### Calculated band gap and mean nearest-neighbour distance of crystals that contain magnesium

Calculated band gap and mean nearest-neighbour distance are given for 9 crystals that contain magnesium, using PBEsol+U as implemented in Quantum ESPRESSO 7.5. Mean atomic masses follow directly from the chemical formulae and were not computed.

```
crystal      structure  band gap (eV)  mean nearest-neighbour distance (Å)  mean atomic mass (u)
Mg4ZnO5           I4/m           3.56                                2.098                    24
MgZnO2            Cmmm           2.26                                1.951                    30
MgZn2O3          P-3m1           2.22                                2.119                    34
MgZnO2            P3m1           2.14                                1.975                    30
MgHfTiPbO6       F-43m           1.78                                2.123                    55
MgZnSeS           P3m1           1.67                                2.419                    50
Mg4ZnSe5          I4/m           1.02                                2.678                    56
MgCd2O3          P-3m1           0.59                                2.246                    50
Mg2ZnHgTe3S       Pmm2           0.53                                2.585                    91
```

- A larger band gap mostly goes with a lower mean atomic mass, though not in every case.
- For MgHfTiPbO6 and MgCd2O3, the trend is reversed: 1.78 eV against 0.59 eV in band gap, but 55 u against 50 u in mean atomic mass, so the mean atomic mass of MgHfTiPbO6 is higher.
- A mean band gap of 2.09 eV is found for the 6 crystals that contain oxygen. The remaining crystals average 1.07 eV.